For 9 crystals of four elements, the formation energy and minimum direct gap were calculated with LDA, using VASP, and the results are collected in the following table. It should be kept in mind that the mean atomic mass depends only on the formula and is not a computed result.

```
crystal	structure	formation energy (eV/atom)	minimum direct gap (eV)	mean atomic mass (u)
Al2Ga2InAs5	Imm2	-0.342	0.7	68.3
YInAg2Se4	I-4	-0.654	1.0	91.9
KLiPb2Cl6	P4/mmm	-1.336	1.5	67.3
BaCdPF	P4/nmm	-1.965	1.0	74.9
VAlPb2O6	Amm2	-2.374	1.1	58.8
Li2TaSbO6	C2/m	-2.490	3.3	41.3
Ta2VSbO10	Pm	-2.618	1.3	49.6
YNbGe2O8	I-4	-2.786	3.0	37.9
LiTiPO5	Pnma	-2.989	3.3	20.7
```

As a rule, though not without exceptions, the mean atomic mass is higher for those crystals whose formation energy is higher. An exception to this is found in Al2Ga2InAs5 and YInAg2Se4. The formation energy of Al2Ga2InAs5 is higher (-0.342 eV/atom against -0.654 eV/atom), yet its mean atomic mass is lower, at 68.3 u compared with 91.9 u. The formation energy ranges from -2.989 eV/atom for LiTiPO5 to -0.342 eV/atom for Al2Ga2InAs5. These calculations say nothing about whether each crystal can be made. Some of the crystals considered exist only on paper.